**Computed values: formation energy and mean nearest-neighbour distance of crystals that contain aluminium**

MACE was used with MACE-MPA-0 to calculate the formation energy and mean nearest-neighbour distance of 11 crystals that contain aluminium. The table gives the results.

| crystal | structure | formation energy (eV/atom) | mean nearest-neighbour distance (Å) |
|---|---|---|---|
| AlInAsN | P3m1 | -0.32 | 2.115 |
| Ta4Al11Ru | C222 | -0.34 | 2.674 |
| AlGa2InP4 | P3m1 | -0.40 | 2.410 |
| BaAl2SnO6 | I-42m | -2.44 | 2.046 |
| AlGa7Sb3As5 | Cm | -0.27 | 2.521 |
| Al2Co3Ni2Cu3 | Pm | 0.04 | 2.473 |
| Al5Ga5C6N2 | P3m1 | -0.05 | 1.967 |
| Al3NiCuRu | P3m1 | -0.54 | 2.533 |
| AlGa2InAs4 | R3m | -0.34 | 2.511 |
| Lu2YAlO6 | I4/m | -3.28 | 1.996 |
| Nb4AlCdC2 | P-6m2 | -0.46 | 2.388 |

Ta4Al11Ru has the largest mean nearest-neighbour distance in the table, at 2.674 Å. Al5Ga5C6N2 has the smallest, at 1.967 Å. The formation energy and the mean nearest-neighbour distance are not clearly related here.